Below are 12 crystals of space group Cmmm with their density and density of states near the Fermi level. We computed them with LDA, using SIESTA.

```
crystal,density (g/cm³),DOS within 0.2 eV of the Fermi level (states/eV per atom)
HfTiSe4,6.45,0.162
TiNbSi2,5.58,0.539
TiAl2W,7.94,0.520
NbCrSe4,5.98,0.551
WMoSi4,8.26,0.081
TiTa3Ru4,13.93,0.923
TiNbO4,5.25,0.541
Al4NiCuIr2,10.17,0.287
AlCuH4,3.37,0.021
Hf3TiC4,11.44,0.144
CuBiH4,7.20,0.230
TaSO,8.60,0.481
```

Sorted by density, the crystals show no clear pattern in density of states near the Fermi level. TiTa3Ru4 has the highest density, at 13.93 g/cm³. AlCuH4 has the lowest density, at 3.37 g/cm³.